We begin with a table of 7 crystals of three elements and their formation energy and degree of spin polarisation near the Fermi level. The values come from calculations with PBEsol, carried out in VASP 6.6.1.

| crystal | structure | formation energy (eV/atom) | degree of spin polarisation (%) |
|---|---|---|---|
| GaCoO3 | cubic perovskite | -0.718 | 63.1 |
| YMnGa | P4/nmm | -0.321 | 44.0 |
| FePb3S4 | Cmmm | -0.321 | 96.8 |
| FeIr2Sn3 | Cmmm | -0.128 | 63.6 |
| Fe2CoNi2 | I4/mmm | 0.002 | 37.9 |
| CrFeGe | P6_3/mmc | 0.057 | 19.3 |
| Fe2Ni3Ru3 | Pmmm | 0.105 | 1.2 |

The formation energy of Fe2Ni3Ru3, 0.105 eV/atom, is the highest in the table, while that of GaCoO3, -0.718 eV/atom, is the lowest. There is a tendency in the table for the degree of spin polarisation near the Fermi level to be lower where the formation energy is higher. We should not read too much into this tendency. For FePb3S4 the formation energy is -0.321 eV/atom and for GaCoO3 it is -0.718 eV/atom, so FePb3S4 has the higher formation energy. Its degree of spin polarisation near the Fermi level, however, is higher, at 96.8 % against 63.1 %.